**Product of resistivity and mean free path and lattice parameter a of crystals of the CsCl type**

Each row holds one of 11 crystals of the CsCl type, with its product of resistivity and mean free path and lattice parameter a as calculated by optB86b-vdW in VASP.

```
crystal  resistivity × mean free path (×10⁻¹⁶ Ω m²)  a (Å)
BePd                                            7.8  2.818
AlIr                                           22.8  3.006
ScAg                                           10.6  3.401
CaPd                                           17.0  3.490
MgAg                                            9.2  3.299
ReW                                             5.0  3.137
AlCo                                           17.1  2.835
AlRu                                            5.6  2.991
MgPd                                            8.0  3.157
WMo                                             7.0  3.159
InPd                                            8.8  3.275
```

At 22.8 ×10⁻¹⁶ Ω m², the product of resistivity and mean free path of AlIr is the largest in the table. ReW sits at the other end with 5.0 ×10⁻¹⁶ Ω m². Knowing the product of resistivity and mean free path of a crystal here tells little about its lattice parameter a. The product of resistivity and mean free path climbs at each step of the series BePd 7.8 ×10⁻¹⁶ Ω m², MgPd 8.0 ×10⁻¹⁶ Ω m², CaPd 17.0 ×10⁻¹⁶ Ω m², in which one element descends its group.